## Table of mean nearest-neighbour distance and density for crystals that contain indium

For 9 crystals that contain indium, the mean nearest-neighbour distance and density were calculated with PBE using the unnamed plane-wave code, and the results are given below. The mean atomic mass is not a calculated result but follows from the formula. These calculations do not show whether all of these crystals can be made, and some exist only on paper.

\begin{tabular}{lrrr}
\hline
crystal & mean nearest-neighbour distance (Å) & mean atomic mass (u) & density (g/cm³) \\
\hline
InB3N4 (P3m1) & 1.61 & 25 & 5.232 \\
InAlN2 (P3m1) & 1.99 & 42 & 5.314 \\
Al2In6SbN7 (Cm) & 2.11 & 60 & 6.059 \\
Al2In2AsP3 (Fmm2) & 2.45 & 56 & 3.886 \\
InFeCo4NiSb (R3m) & 2.54 & 73 & 9.199 \\
Ga3InSb2As2 (Fmm2) & 2.59 & 90 & 5.270 \\
In3Cu2Au2Sn (Pmm2) & 2.75 & 123 & 10.065 \\
LaInPb (I4\_1md) & 3.09 & 154 & 7.824 \\
In5Sb3 (I4/mmm) & 3.33 & 117 & 7.006 \\
\hline
\end{tabular}

Most crystals with a larger mean nearest-neighbour distance also show a higher mean atomic mass, although the pattern is not strict. Compare Al2In2AsP3 and Al2In6SbN7: the mean nearest-neighbour distance is 2.45 Å for Al2In2AsP3 and 2.11 Å for Al2In6SbN7, yet the mean atomic mass of Al2In2AsP3, 56 u, is lower than that of Al2In6SbN7, 60 u. The largest mean nearest-neighbour distance in the table belongs to In5Sb3 (3.33 Å), the smallest to InB3N4 (1.61 Å).